Computed lattice parameter a and longitudinal speed of sound for crystals of space group Pa-3

Listed below are the lattice parameter a and longitudinal speed of sound of 9 crystals of space group Pa-3, as calculated in VASP with rev-vdW-DF2.

```
crystal,a (Å),longitudinal speed of sound (km/s)
HfTe2,7.0701,3.60
TiTe2,6.8121,4.03
MgSe2,6.4649,4.60
TiSe2,6.2972,4.92
WSe2,6.2115,4.58
RuSe2,5.9786,5.84
TiS2,5.9776,6.76
WS2,5.8977,5.40
RuS2,5.6306,7.50
```

On the whole, the longitudinal speed of sound is lower where the lattice parameter a is larger. MgSe2 departs from this tendency: its lattice parameter a is larger than that of WSe2 (6.4649 Å against 6.2115 Å), yet its longitudinal speed of sound is higher (4.60 km/s against 4.58 km/s).